The work function and density of states near the Fermi level shown here for 6 films that contain tungsten were obtained by calculation, with optB88-vdW as the method and SIESTA as the program. The crystal structures were relaxed beforehand with r2SCAN.

| crystal | crystal structure | film | work function (eV) | DOS within 0.2 eV of the Fermi level (states/eV per atom) |
|---|---|---|---|---|
| AlWMo(100) | I4mm | 8.1 Å | 3.88 | 0.80 |
| Ta3WMo2(110) | P4/mmm | 9.0 Å | 4.36 | 0.86 |
| Ti5Ru4W(110) | P4/mmm | 8.6 Å | 4.28 | 0.95 |
| WMo(010) | Cmme | 4.5 Å | 4.36 | 1.01 |
| AuW(110) | CsCl type | 13.6 Å | 5.00 | 1.06 |
| V4W3(001) | I4/mmm | 10.6 Å | 3.74 | 1.36 |

The work function spans from 3.74 eV for V4W3(001) up to 5.00 eV for AuW(110). The work function and the density of states near the Fermi level do not appear to be connected in any evident way here.